## Calculated band gap, ionisation energy and electron affinity for films with (010) faces

This file covers 9 films with (010) faces. Their band gap, ionisation energy and electron affinity are results of calculations with PW91 in VASP, not measured values. Before the present calculations, each structure was relaxed with PBEsol.

| crystal | crystal structure | film | band gap (eV) | ionisation energy (eV) | electron affinity (eV) |
|---|---|---|---|---|---|
| YScN2(010) | C2/m | 8.3 Å | 0.285 | 2.9 | 2.66 |
| ScAlN2(010) | C2/m | 7.6 Å | 0.696 | 3.9 | 3.16 |
| Ga3SbAs2(010) | Imm2 | 12.3 Å | 0.580 | 4.6 | 4.01 |
| Ge2SnTe2Se(010) | Cm | 6.3 Å | 0.423 | 4.7 | 4.24 |
| AlIn2P3(010) | Imm2 | 18.2 Å | 1.262 | 5.3 | 4.06 |
| Ta2O5(010) | Cmmm | 13.0 Å | 0.949 | 5.6 | 4.70 |
| YNbO4(010) | P2/c | 10.8 Å | 3.131 | 7.1 | 3.93 |
| HfSiO4(010) | Cmmm | 13.0 Å | 1.574 | 7.3 | 5.70 |
| GeSnO4(010) | P2_1/c | 9.3 Å | 1.788 | 8.2 | 6.37 |

A higher ionisation energy goes, for most of the crystals, with a larger band gap. One case that departs from this is Ge2SnTe2Se(010), whose ionisation energy of 4.7 eV exceeds the 3.9 eV of ScAlN2(010), while its band gap of 0.423 eV is smaller than the 0.696 eV of ScAlN2(010).